Effective electron mass and density calculated for crystals of space group P-6m2

We calculated the effective electron mass and density of 9 crystals of space group P-6m2 with PBE in VASP. The table gives the values.

```
crystal     electron mass (mₑ)  density (g/cm³)
SiGeO4                    0.51            2.373
KCa4AsO3                  0.38            2.426
CsRbMg2Cl6                0.39            2.738
Ca3Se2S                   0.57            3.343
Cs3HBr2                   0.44            3.417
Mg3Se2S                   0.43            3.614
Sr3Se2S                   0.62            4.140
Ba3Se2S                   0.62            4.617
La2AlBiO6                 0.59            6.302
```

On the whole, the effective electron mass was larger where the density was higher, although the tendency was not strict. The tendency did not hold for CsRbMg2Cl6 and SiGeO4. Although the density of CsRbMg2Cl6 was higher (2.738 g/cm³, compared with 2.373 g/cm³), its effective electron mass came out smaller (0.39 mₑ, compared with 0.51 mₑ). We compared the 4 crystals that contain selenium with the rest: their mean effective electron mass was 0.56 mₑ, compared with 0.46 mₑ for the others.

Whether all of these crystals can be made was not settled by these calculations. Some of them exist only on paper.